Results for crystals of space group P4/mmm: shear modulus, elastic constant C12 and elastic constant C11

The table lists the shear modulus, elastic constant C12 and elastic constant C11 of 9 crystals of space group P4/mmm, calculated with PW91 in SIESTA 5.4.2.

```
crystal	shear modulus (GPa)	C12 (GPa)	C11 (GPa)
LiLaAg2	17.8	19.99	83.9
LuIn2Ge	22.8	46.46	93.6
LuGaIn2	24.8	36.40	93.8
Cd2SeS	33.7	53.33	110.1
Sc2PCl3	35.4	25.82	135.2
Ba2SnPbO6	73.4	53.07	235.6
Sr2NbSnO6	73.4	38.54	253.8
Al2NiRh	80.4	136.61	250.3
TaVC2	218.4	213.58	602.8
```

Of the crystals listed, TaVC2 has the highest elastic constant C11, at 602.8 GPa, and LiLaAg2 the lowest elastic constant C11, at 83.9 GPa. On the whole, the elastic constant C11 rises with the shear modulus, though not in every case. An exception is Al2NiRh: its shear modulus is higher than that of Sr2NbSnO6 (80.4 GPa against 73.4 GPa), yet its elastic constant C11 is lower (250.3 GPa against 253.8 GPa).